Computed volume per atom and shear modulus of crystals of three elements

Listed here are 17 crystals of three elements together with their volume per atom and shear modulus. The calculations used MACE-MPA-0 as implemented in MACE 0.3.16. The column of mean atomic mass is taken from the formulas alone.

| crystal | structure | volume per atom (Å³) | mean atomic mass (u) | shear modulus (GPa) |
|---|---|---|---|---|
| Sc2Ti2S7 | C2/m | 24.045 | 37.28 | 18.55 |
| Co4NiSi10 | C2/m | 13.030 | 38.35 | 70.56 |
| TaMnB4 | R3m | 8.804 | 46.52 | 187.27 |
| Sc2AlGa | Cmmm | 19.153 | 46.65 | 44.65 |
| NbGeC2 | P3m1 | 13.082 | 47.39 | 47.24 |
| BaNa2S2 | P-3m1 | 27.712 | 49.49 | 22.52 |
| TiMoC | P3m1 | 12.315 | 51.94 | 79.62 |
| SrSi2Ge2 | P-3m1 | 22.886 | 57.81 | 14.11 |
| GeSeS | I2_12_12_1 | 26.923 | 61.22 | 12.93 |
| Ga2AsP | R-3m | 17.812 | 61.34 | 41.20 |
| TaNb3C4 | Pm-3m | 11.364 | 63.46 | 188.66 |
| VWN2 | P3m1 | 10.851 | 65.70 | 20.06 |
| ZrTaSi2 | Pmc2_1 | 16.460 | 82.09 | 101.16 |
| HfCo2Ge | P4/mmm | 13.989 | 92.25 | 40.42 |
| VNiPt | P4/mmm | 15.181 | 101.57 | 21.42 |
| Pb2SeS | Fd-3m | 28.718 | 131.36 | 22.65 |
| SrSn2Pb | P4/mmm | 30.084 | 133.06 | 18.43 |

As a rule, the entries with a larger volume per atom are those with a lower shear modulus. Compare ZrTaSi2 with VWN2. ZrTaSi2 has the larger volume per atom, 16.460 Å³ against 10.851 Å³, and still its shear modulus of 101.16 GPa is higher than the 20.06 GPa of VWN2. Likewise, Pb2SeS has a larger volume per atom than SrSi2Ge2, 28.718 Å³ compared with 22.886 Å³, while its shear modulus is higher, with 22.65 GPa for Pb2SeS and 14.11 GPa for SrSi2Ge2. The shear modulus is highest for TaNb3C4 and lowest for GeSeS, at 188.66 GPa and 12.93 GPa respectively. The 3 crystals that contain tantalum have a mean shear modulus of 159.03 GPa, the others one of 33.88 GPa.